### Mean nearest-neighbour distance, work function and density of states near the Fermi level calculated for films with (10-11) faces

The table below lists the mean nearest-neighbour distance, work function and density of states near the Fermi level of 6 films with (10-11) faces. All values were calculated with AM05 in SIESTA 5.4.2.

```
crystal          crystal structure                     film  mean nearest-neighbour distance (Å)  work function (eV)  DOS within 0.2 eV of the Fermi level (states/eV per atom)
Ni3S2(10-11)                     –  12 Å, Ni at the surface                                2.205               4.304                                                        0.5
Al2Ni7S6(10-11)                  –  12 Å, Al at the surface                                2.225               4.994                                                        0.5
Ba2N(10-11)                   R-3m                   10.1 Å                                2.629               0.205                                                        0.3
Ga2Ni7S6(10-11)                  –  12 Å, Ga at the surface                                2.278               4.139                                                        0.5
Li3In2(10-11)                 R-3m                   11.7 Å                                2.878               2.911                                                        0.3
Al3Ni2(10-11)                 R-3m                    9.5 Å                                2.399               4.094                                                        0.6
```

I found that a larger work function usually went together with a smaller mean nearest-neighbour distance. The trend was broken by Al2Ni7S6(10-11) and Ni3S2(10-11): although the work function of Al2Ni7S6(10-11) (4.994 eV) was larger than that of Ni3S2(10-11) (4.304 eV), its mean nearest-neighbour distance (2.225 Å) was larger than that of Ni3S2(10-11) (2.205 Å). The 3 crystals that contain sulfur had a mean work function of 4.479 eV, while the mean for the remaining crystals was 2.403 eV.